Ionisation energy and minimum direct gap of films that contain lanthanum

In this section I turn to 10 films that contain lanthanum. Their ionisation energy and minimum direct gap, as listed below, come from calculations with PBE that I carried out in GPAW 26.7.0.

```
crystal,crystal structure,film,ionisation energy (eV),minimum direct gap (eV)
La2AgIrSb2(11-20),R3m,4.7 Å,3.36,0.622
La2SnS5(100),Pbam,4.0 Å,6.25,1.303
LaCuTeO(100),P4/nmm,8.4 Å,3.16,1.192
La2WO6(11-20),R-3,6.4 Å,5.77,3.225
LaInO3(001),Pnma,11.5 Å,5.48,2.066
LaAgO2(11-20),R-3m,7.7 Å,4.32,2.755
LaYSc2In2N6(110),–,"10 Å, La at the surface",2.89,0.528
LaNbO4(001),I4_1/a,11.7 Å,6.92,3.991
La2S2O(010),Pnma,6.1 Å,4.83,2.145
La2MgTiO6(010),P2_1/c,5.7 Å,5.13,3.362
```

Looking down the table, I see that the crystals with a larger minimum direct gap mostly show a higher ionisation energy too. A counterexample: LaAgO2(11-20) (minimum direct gap 2.755 eV, ionisation energy 4.32 eV) and La2SnS5(100) (minimum direct gap 1.303 eV, ionisation energy 6.25 eV). The minimum direct gap of LaAgO2(11-20) is larger, yet its ionisation energy is lower. No crystal in the table exceeds LaNbO4(001) in ionisation energy (6.92 eV), and none falls below LaYSc2In2N6(110) (2.89 eV).